# Results for crystals that contain lithium: elastic constant C12, band gap, transverse speed of sound and volume per atom

The table lists the elastic constant C12, band gap, transverse speed of sound and volume per atom of 15 crystals that contain lithium, calculated with PBE in VASP 6.6.1.

```
crystal       structure  C12 (GPa)  band gap (eV)  transverse speed of sound (km/s)  volume per atom (Å³)
CaLi          CsCl type      13.18          0.000                             2.653                 31.34
KNaLi2Se2          P4mm       7.70          2.143                             2.194                 23.00
LiInS            P4/mmm      12.60          0.000                             2.148                 22.32
Li2InPb         Heusler      27.65          0.000                             1.482                 21.21
NaLiS      half-Heusler      17.36          3.092                             2.631                 19.93
LiAgS      half-Heusler      38.61          0.519                             2.059                 18.07
NaLiS          P6_3/mmc      29.35          3.085                             3.391                 18.05
LiBeAs         P6_3/mmc      49.38          1.327                             3.319                 15.68
LiPd3        Cu3Au type     106.81          0.000                             2.106                 14.59
Li3P              Fm-3m      33.64          1.519                             4.787                 13.04
Li3N             P6/mmm      31.55          1.064                             5.144                 11.06
Li2NbSbO6           R-3      54.02          2.661                             4.438                 10.79
LiZnN      half-Heusler      36.39          0.532                             4.178                  9.96
LiScCoH5         P4/nmm      40.95          0.197                             3.580                  8.35
LiH           rock salt      12.62          2.973                             7.227                  7.99
```

The calculated transverse speed of sound was highest for LiH (7.227 km/s) and lowest for Li2InPb (1.482 km/s). Crystals with a larger volume per atom mostly had a lower transverse speed of sound.

CaLi and LiAgS did not follow this tendency. CaLi had the larger volume per atom of the two (31.34 Å³ against 18.07 Å³), but its transverse speed of sound of 2.653 km/s was higher than the 2.059 km/s of LiAgS. The comparison of NaLiS (half-Heusler) with LiPd3 gave another exception. NaLiS (half-Heusler) had the larger volume per atom, at 19.93 Å³ against 14.59 Å³, and yet its transverse speed of sound was higher, at 2.631 km/s against 2.106 km/s.

With PBE, calculated band gaps usually came out smaller than measured values. The calculations used PBE, which usually gives slightly larger volumes than measured and hence slightly lower densities.